Computed lattice parameter c, volume per atom, density and band gap for crystals of space group Cm that contain sulfur

Take 9 crystals of space group Cm that contain sulfur. Their lattice parameter c, volume per atom, density and band gap, as listed below, were obtained from optB88-vdW calculations in SIESTA.

```
crystal      c (Å)  volume per atom (Å³)  density (g/cm³)  band gap (eV)
Cu2HgSnSe3S   7.09                25.162            5.901          0.000
Cd3Te2S       9.09                32.748            5.278          0.178
Na2HgSnSe3S   7.05                28.027            4.697          0.179
GeBiSbS4      6.89                24.613            5.124          0.326
MnCdSeS       7.24                25.715            4.494          0.516
Li2HgSnSe3S   7.18                26.163            4.777          0.838
Zn6Se5S       7.01                23.425            4.839          1.238
ZnCd3S4       7.12                24.596            4.480          1.239
KPH2SO3       5.84                13.929            2.267          4.574
```

KPH2SO3 has the largest band gap here, 4.574 eV. Cu2HgSnSe3S has the smallest, 0.000 eV. Now compare the density with the band gap. Crystals whose density is higher mostly have a smaller band gap. This is a tendency, not a strict rule. Zn6Se5S and Na2HgSnSe3S break the pattern. The density of Zn6Se5S is higher: 4.839 g/cm³ against 4.697 g/cm³. But its band gap is larger: 1.238 eV against 0.179 eV.